Take 8 crystals that contain titanium. Their maximum zone-centre phonon frequency without LO shift and density, as listed below, were obtained from PBE calculations in VASP.

```
crystal,structure,"max. phonon at Γ, no LO shift (cm⁻¹)",density (g/cm³)
Ti3AlN,Pm-3m,627.82,4.4
TiSi2C3,I-4m2,807.75,3.4
Li2TiMoO6,R3,861.57,4.1
Zr2HfTiS8,P-42m,372.31,4.6
ZrTiSi2,Pmm2,366.54,4.9
YTi2AgO6,I-42m,771.65,5.6
KScTi2O6,P4/mmm,808.49,4.0
Ti2RuRe,Heusler,282.53,10.7
```

Put the maximum zone-centre phonon frequency without LO shift next to the density. Where the maximum zone-centre phonon frequency without LO shift is higher, the density is mostly lower. Li2TiMoO6 and TiSi2C3 break the pattern. The maximum zone-centre phonon frequency without LO shift of Li2TiMoO6 is higher: 861.57 cm⁻¹ against 807.75 cm⁻¹. But its density is higher: 4.1 g/cm³ against 3.4 g/cm³. In the table, Ti2RuRe has the highest density. That value is 10.7 g/cm³. At the other end sits TiSi2C3, with 3.4 g/cm³.

PBE usually gives volumes slightly larger than measured. So its densities come out slightly too low.